### Calculated values: density of states near the Fermi level and work function of films with (100) faces

The table lists the density of states near the Fermi level and work function of 12 films with (100) faces, calculated with PBEsol in SIESTA 5.4.2. All structures had been relaxed with PBE prior to the calculations reported here.

| crystal | crystal structure | film | DOS within 0.2 eV of the Fermi level (states/eV per atom) | work function (eV) |
|---|---|---|---|---|
| Ni4ReMo(100) | C2/m | 3.8 Å | 2.171 | 4.646 |
| ZrHf5N6(100) | C2/m | 14.5 Å | 0.359 | 3.146 |
| Hf4N3(100) | I4/mmm | 9.1 Å | 0.586 | 2.486 |
| TaWN2(100) | Imm2 | 4.4 Å | 0.881 | 3.873 |
| VO2(100) | P4_2/mnm | 4.6 Å | 0.416 | 5.378 |
| LuNi2B2C(100) | I4/mmm | 7.0 Å | 0.524 | 4.034 |
| PtMo(100) | Pmma | 9.0 Å | 0.976 | 4.960 |
| Ta2WMo2(100) | C2/m | 19.6 Å | 0.657 | 3.665 |
| TiVO4(100) | I-4m2 | 5.7 Å | 0.295 | 4.694 |
| NiPtGe(100) | I-4m2 | 3.9 Å | 0.668 | 4.898 |
| Pt2SiGe(100) | Pmma | 7.5 Å | 0.282 | 4.960 |
| Nb2CN(100) | Imm2 | 9.0 Å | 0.592 | 3.607 |

The table shows no clear relation between the work function and the density of states near the Fermi level.